### Films with (100) faces: ionisation energy and minimum direct gap

We calculated the ionisation energy and minimum direct gap of 16 films with (100) faces with LDA. The calculations used GPAW 26.7.0. The table gives the results. The structures come from an earlier relaxation with PBE.

\begin{tabular}{lrrrr}
\hline
crystal & crystal structure & film & ionisation energy (eV) & minimum direct gap (eV) \\
\hline
Al2O3(100) & C2/m & 11.6 Å & 7.277 & 4.380 \\
SiGeO4(100) & Cmmm & 12.3 Å & 8.338 & 2.489 \\
SiO2(100) & P4\_12\_12 & 10.2 Å & 7.369 & 2.219 \\
Ga2O3(100) & C2/m & 18.2 Å & 7.393 & 1.892 \\
Cd2HgTe3(100) & I-4m2 & 4.7 Å & 5.449 & 1.573 \\
SnO2(100) & – & 7 Å, O at the surface & 8.322 & 1.542 \\
Cd3Te2S(100) & I-4m2 & 9.1 Å & 5.581 & 1.059 \\
ZnO(100) & P4\_2/mnm & 11.2 Å & 6.175 & 0.968 \\
SnPbSe2(100) & P4/nmm & 6.5 Å & 4.811 & 0.959 \\
YTeF(100) & P4/nmm & 10.1 Å & 4.634 & 0.936 \\
Ga3As2N(100) & Imm2 & 5.7 Å & 5.299 & 0.927 \\
CdPbTe2(100) & Pmn2\_1 & 9.1 Å & 5.230 & 0.865 \\
GaIn2As3(100) & Imm2 & 8.5 Å & 5.135 & 0.764 \\
InAuAsCl(100) & Pmn2\_1 & 8.1 Å & 5.773 & 0.753 \\
SiGe2Pb(100) & Pmn2\_1 & 4.2 Å & 4.498 & 0.410 \\
TaIrSi2(100) & Pmn2\_1 & 4.1 Å & 5.035 & 0.296 \\
\hline
\end{tabular}

Crystals with a higher ionisation energy tend to have a larger minimum direct gap. An exception is InAuAsCl(100). Its ionisation energy of 5.773 eV is higher than the 4.811 eV of SnPbSe2(100). Its minimum direct gap of 0.753 eV is smaller than the 0.959 eV of SnPbSe2(100).